Here are 7 crystals that contain copper with their band gap, effective electron mass and mean nearest-neighbour distance. The values were calculated with PBEsol+D3, using SIESTA.

```
crystal	structure	band gap (eV)	electron mass (mₑ)	mean nearest-neighbour distance (Å)
GaCuTe2	I-42d	0.5	0.05	2.56
AlIn2Cu3O6	C2/m	0.7	0.49	1.90
GaCuO2	R-3m	0.9	0.44	1.88
AlGaCu2O4	P-3m1	1.4	0.51	1.87
Mg2AlCuSe4	I-42m	1.6	0.15	2.44
CuI	zinc blende	1.6	0.16	2.55
Cu2Se	Pn-3m	1.7	0.24	2.22
```

As a rough guide, the crystals whose effective electron mass is larger are mostly the ones whose mean nearest-neighbour distance is smaller. Compare AlIn2Cu3O6 with GaCuO2: the effective electron mass is 0.49 mₑ for AlIn2Cu3O6 and 0.44 mₑ for GaCuO2, so AlIn2Cu3O6 has the larger effective electron mass. Even so, its mean nearest-neighbour distance of 1.90 Å is larger than the 1.88 Å of GaCuO2.